Outward shift of the neighbours and maximum shift of a host atom of point defects in crystals that contain aluminium

Each of the 14 point defects in crystals that contain aluminium in this table has its outward shift of the neighbours and maximum shift of a host atom from a PBEsol calculation run in VASP.

```json
[
  {"crystal": "AlNi", "crystal structure": "CsCl type", "defect": "Al vacancy, cell of 31 atoms", "mean outward shift of neighbours (Å)": 0.0, "max. shift of a host atom (Å)": 0.030},
  {"crystal": "Ti2AlMo", "crystal structure": "Heusler", "defect": "Mo-on-Ti antisite, cell of 32 atoms", "mean outward shift of neighbours (Å)": 0.0, "max. shift of a host atom (Å)": 0.040},
  {"crystal": "AlIn2Sb2As", "crystal structure": "P3m1", "defect": "As-on-In antisite (next to 1 As and 3 Sb), +2% biaxial strain in the (0001) plane, cell of 24 atoms", "mean outward shift of neighbours (Å)": 0.0, "max. shift of a host atom (Å)": 0.040},
  {"crystal": "AlRu", "crystal structure": "R-3m", "defect": "Al vacancy, −1.5% biaxial strain in the (111) plane, cell of 31 atoms", "mean outward shift of neighbours (Å)": -0.1, "max. shift of a host atom (Å)": 0.108},
  {"crystal": "Ga3AlAs4", "crystal structure": "I222", "defect": "Al-on-As antisite, +0.5% biaxial strain in the (100) plane, cell of 32 atoms", "mean outward shift of neighbours (Å)": 0.1, "max. shift of a host atom (Å)": 0.113},
  {"crystal": "ScAl3C3", "crystal structure": "P6_3/mmc", "defect": "Al vacancy (3-fold site), cell of 41 atoms", "mean outward shift of neighbours (Å)": 0.0, "max. shift of a host atom (Å)": 0.118},
  {"crystal": "Al6Sb3As2P", "crystal structure": "P3m1", "defect": "Al-on-Sb antisite (site 1 of 3), cell of 48 atoms", "mean outward shift of neighbours (Å)": -0.1, "max. shift of a host atom (Å)": 0.131},
  {"crystal": "Y3Al2InN6", "crystal structure": "P31m", "defect": "N vacancy (next to 1 In and 3 Y), cell of 35 atoms", "mean outward shift of neighbours (Å)": -0.1, "max. shift of a host atom (Å)": 0.140},
  {"crystal": "Al5GaAs2P4", "crystal structure": "Cm", "defect": "Ga-on-As antisite (next to 2 Al and 2 Ga), cell of 36 atoms", "mean outward shift of neighbours (Å)": 0.0, "max. shift of a host atom (Å)": 0.141},
  {"crystal": "AlGa3AsP3", "crystal structure": "R3m", "defect": "Ga-on-P antisite, cell of 32 atoms", "mean outward shift of neighbours (Å)": 0.1, "max. shift of a host atom (Å)": 0.150},
  {"crystal": "Sc4AlN5", "crystal structure": "C2/m", "defect": "Sc vacancy (site 1 of 2), cell of 29 atoms", "mean outward shift of neighbours (Å)": 0.1, "max. shift of a host atom (Å)": 0.156},
  {"crystal": "Sc2AlIn2N5", "crystal structure": "C2/m", "defect": "Al-on-In antisite, cell of 30 atoms", "mean outward shift of neighbours (Å)": -0.1, "max. shift of a host atom (Å)": 0.210},
  {"crystal": "AlGaB2N4", "crystal structure": "Amm2", "defect": "N vacancy (next to 2 Al and 2 B), cell of 31 atoms", "mean outward shift of neighbours (Å)": 0.0, "max. shift of a host atom (Å)": 0.246},
  {"crystal": "AlIn2Sb3", "crystal structure": "P3m1", "defect": "In vacancy (site 1 of 2), cell of 23 atoms", "mean outward shift of neighbours (Å)": -0.5, "max. shift of a host atom (Å)": 0.513}
]
```

Knowing the maximum shift of a host atom of a crystal here says little about its outward shift of the neighbours. The Al vacancy in AlNi has the smallest maximum shift of a host atom in the set, 0.030 Å, while that of the In vacancy in AlIn2Sb3 is the largest, at 0.513 Å.